# Maximum shift of a host atom, defect formation energy and outward shift of the neighbours of point defects in crystals that contain oxygen

SevenNet-0 calculations in SevenNet 0.13.0 supply the maximum shift of a host atom, defect formation energy and outward shift of the neighbours for the 8 point defects in crystals that contain oxygen of this table.

| crystal | crystal structure | defect | max. shift of a host atom (Å) | defect formation energy (eV) | mean outward shift of neighbours (Å) |
|---|---|---|---|---|---|
| Zn2Al3GaO8 | Cm | Al vacancy (site 2 of 3), cell of 27 atoms | 0.285 | 10.22 | 0.25 |
| AlGa3O6 | R3 | Ga vacancy (site 3 of 3), cell of 39 atoms | 0.208 | 8.49 | 0.16 |
| Mg5Zn2O7 | C2/m | Mg vacancy (site 3 of 3), cell of 41 atoms | 0.187 | 6.47 | 0.17 |
| ZrHfO4 | P-4m2 | O vacancy (next to 2 Hf), +1% biaxial strain in the (001) plane, cell of 23 atoms | 0.152 | 6.46 | 0.04 |
| ZrO2 | Pnma | O vacancy (2-fold site), cell of 23 atoms | 0.116 | 5.75 | 0.04 |
| Zr2HfTiO8 | Cmm2 | O vacancy (site 4 of 4), cell of 23 atoms | 0.307 | 5.40 | 0.22 |
| ZnCdO2 | P3m1 | O vacancy (next to 1 Cd and 3 Zn), cell of 35 atoms | 0.370 | 3.29 | 0.19 |
| AlGaIn2O6 | P-6m2 | Al-on-In antisite, cell of 30 atoms | 0.199 | -2.94 | -0.19 |

As a rule, the outward shift of the neighbours is larger where the maximum shift of a host atom is larger, with some exceptions. The O vacancy in ZnCdO2 has a larger maximum shift of a host atom than the Al vacancy in Zn2Al3GaO8 (0.370 Å against 0.285 Å). Its outward shift of the neighbours, at 0.19 Å, is nevertheless smaller than the 0.25 Å of the Al vacancy in Zn2Al3GaO8.